Here we collect linear thermal expansion coefficient at 300 K and Drude plasma energy of 9 crystals of the WC type, each value calculated with PBEsol using VASP.

| crystal | linear thermal expansion at 300 K (×10⁻⁶/K) | Drude plasma energy (eV) |
|---|---|---|
| IrRu | 5.9 | 8.143 |
| RuMo | 7.2 | 7.309 |
| LiPt | 12.0 | 6.870 |
| NbC | 6.6 | 5.499 |
| YTe | 11.0 | 3.630 |
| NbP | 5.2 | 2.273 |
| TaP | 5.0 | 2.127 |
| VN | 4.5 | 1.771 |
| NbN | 4.2 | 1.655 |

The linear thermal expansion coefficient at 300 K spans from 4.2 ×10⁻⁶/K for NbN to 12.0 ×10⁻⁶/K for LiPt. The table shows the Drude plasma energy mostly following the linear thermal expansion coefficient at 300 K: larger linear thermal expansion coefficient at 300 K, higher Drude plasma energy. YTe and IrRu do not fit the tendency. With the larger linear thermal expansion coefficient at 300 K (11.0 ×10⁻⁶/K against 5.9 ×10⁻⁶/K), YTe still has the lower Drude plasma energy (3.630 eV against 8.143 eV).